# Crystals that contain nickel: density, density of states near the Fermi level and volume per atom

I ran 17 crystals that contain nickel through VASP at the r2SCAN+rVV10 level. The table gives their density, density of states near the Fermi level and volume per atom. I didn't calculate the mean atomic mass. It's taken from the formula of each crystal.

```
crystal      structure  density (g/cm³)  DOS within 0.2 eV of the Fermi level (states/eV per atom)  volume per atom (Å³)  mean atomic mass (u)
NiPdRuSi6         P3m1              5.5                                                      0.231                  14.5                    48
NiHg4            Im-3m             12.8                                                      0.232                  22.3                   172
Al2Ni           I4/mmm              4.8                                                      0.253                  13.0                    38
NiSi2         fluorite              4.9                                                      0.271                  12.9                    38
In4Ni3Ag         Im-3m              9.6                                                      0.362                  16.1                    93
NiAs2             Pnnm              7.2                                                      0.375                  16.1                    70
Ni3Se2             R32              7.5                                                      0.412                  14.7                    67
HfTaNi6          P-6m2             12.1                                                      0.424                  12.2                    89
MnFeCo3Ni3        P4mm              8.7                                                      0.578                  11.1                    58
La2AlGa3Ni2       Amm2              6.6                                                      0.614                  19.7                    79
NiS          NiAs type              5.8                                                      0.635                  13.0                    45
FeNi           WC type              8.6                                                      0.723                  11.0                    57
FeCo2Ni           C2/m              8.9                                                      0.763                  10.9                    58
FeCo3Ni3Pt        P4mm             11.0                                                      0.895                  11.4                    75
CrNi2Se4         P-42m              5.4                                                      1.050                  21.1                    69
FeNi         CsCl type              8.4                                                      1.272                  11.3                    57
NiSe            P4/nmm              6.5                                                      1.284                  17.6                    69
```

There is no clear trend between density of states near the Fermi level and volume per atom in these crystals. The density of states near the Fermi level ranges from 0.231 states/eV per atom for NiPdRuSi6 to 1.284 states/eV per atom for NiSe.